This table summarizes net spin moment per atom and surface energy of 11 films with (110) faces, as computed at the PBEsol level with the unnamed plane-wave code.

\begin{tabular}{lrrrr}
\hline
crystal & crystal structure & film & net moment per atom (μB) & surface energy (J/m²) \\
\hline
La2Co3(110) & Cmce & 8.5 Å & 0.347 & 1.354 \\
TiMnRhGe(110) & F-43m & 12.6 Å & 0.207 & 2.188 \\
Fe3Sn(110) & Fm-3m & 8.4 Å & 1.755 & 1.717 \\
CoNiCu(110) & I4mm & 7.0 Å & 0.780 & 2.485 \\
GdS(110) & rock salt & 9.8 Å & 3.502 & 1.251 \\
Ga3Co2Ir(110) & P4/mmm & 6.2 Å & 0.112 & 1.662 \\
VO2(110) & P4\_2/mnm & 12.8 Å & 0.332 & 0.395 \\
NiWO4(110) & P2/c & 3.5 Å & 0.333 & 0.812 \\
MnCo3(110) & P4/mmm & 5.9 Å & 2.112 & 2.606 \\
TiAu(110) & Pmma & 6.1 Å & 0.304 & 1.836 \\
Fe5Co2Ni3(110) & P2/m & 6.4 Å & 1.903 & 2.857 \\
\hline
\end{tabular}

No clear relation between net spin moment per atom and surface energy is apparent in this table.